### Net spin moment per atom and volume per atom for a set of crystals of space group P6_3mc

The following table gives calculated values of net spin moment per atom and volume per atom for 11 crystals of space group P6_3mc. All values were obtained with PBE in VASP. It is generally found that PBE slightly overestimates volumes, which leads to densities that are slightly too low.

```json
[
  {"crystal": "Nb2VFe9", "net moment per atom (μB)": 1.082, "volume per atom (Å³)": 12.54},
  {"crystal": "VCo2Au", "net moment per atom (μB)": 0.958, "volume per atom (Å³)": 14.37},
  {"crystal": "Li2Fe3TeO8", "net moment per atom (μB)": 0.938, "volume per atom (Å³)": 10.84},
  {"crystal": "Li2V3MnO8", "net moment per atom (μB)": 0.571, "volume per atom (Å³)": 10.03},
  {"crystal": "Y8CrIn3", "net moment per atom (μB)": 0.242, "volume per atom (Å³)": 28.00},
  {"crystal": "HfCrAlC", "net moment per atom (μB)": 0.207, "volume per atom (Å³)": 13.84},
  {"crystal": "Ca3Mg3FeP4", "net moment per atom (μB)": 0.206, "volume per atom (Å³)": 20.46},
  {"crystal": "Na6MnAs3P", "net moment per atom (μB)": 0.094, "volume per atom (Å³)": 24.40},
  {"crystal": "Na6MnP4", "net moment per atom (μB)": 0.091, "volume per atom (Å³)": 22.68},
  {"crystal": "Na6CrAs4", "net moment per atom (μB)": 0.000, "volume per atom (Å³)": 24.81},
  {"crystal": "Y8In3Ni", "net moment per atom (μB)": 0.000, "volume per atom (Å³)": 27.57}
]
```

The mean net spin moment per atom is 0.870 μB among the 3 crystals that contain vanadium and 0.222 μB among those that do not. Crystals with a larger volume per atom tend, on the whole, to have a smaller net spin moment per atom. One departure concerns Y8CrIn3 and Na6MnP4. With a volume per atom of 28.00 Å³, Y8CrIn3 exceeds Na6MnP4 (22.68 Å³), while its net spin moment per atom, at 0.242 μB, is larger than that of Na6MnP4, at 0.091 μB. Another such case is that of Nb2VFe9 and Li2V3MnO8. The volume per atom of Nb2VFe9, 12.54 Å³, is larger than that of Li2V3MnO8, 10.03 Å³, whereas the net spin moment per atom of Nb2VFe9 (1.082 μB) is larger than that of Li2V3MnO8 (0.571 μB).